### Band gap and maximum atomic spin moment of crystals that contain fluorine

This table gives calculated band gap and maximum atomic spin moment of 6 crystals that contain fluorine. The calculations were done with PBEsol+U in SIESTA 5.4.2. The calculations start from structures that had already been relaxed with r2SCAN. The mean atomic masses were not computed but derived from the formulas.

| crystal | mean atomic mass (u) | band gap (eV) | max. spin moment of an atom (μB) |
|---|---|---|---|
| KNiF3 (cubic perovskite) | 31.0 | 4.3 | 1.745 |
| CsNiF3 (cubic perovskite) | 49.7 | 3.8 | 1.773 |
| CaMnSbF (P4/nmm) | 58.9 | 0.8 | 4.299 |
| SrMnSbF (P4/nmm) | 70.8 | 1.0 | 4.379 |
| BaMnSbF (P4/nmm) | 83.3 | 1.2 | 4.450 |
| MnPbSbF (P4/nmm) | 100.7 | 0.3 | 4.366 |

Band gap and mean atomic mass mostly change in opposite directions, with larger band gaps going along with lower mean atomic masses. Compare BaMnSbF and CaMnSbF. With 1.2 eV, the band gap of BaMnSbF is larger than the 0.8 eV of CaMnSbF, yet its mean atomic mass, 83.3 u, is higher than 58.9 u. The values CaMnSbF 0.8 eV, SrMnSbF 1.0 eV, BaMnSbF 1.2 eV show the band gap rising at each step down the group. KNiF3 has the largest band gap in the table (4.3 eV), and MnPbSbF has the smallest band gap (0.3 eV).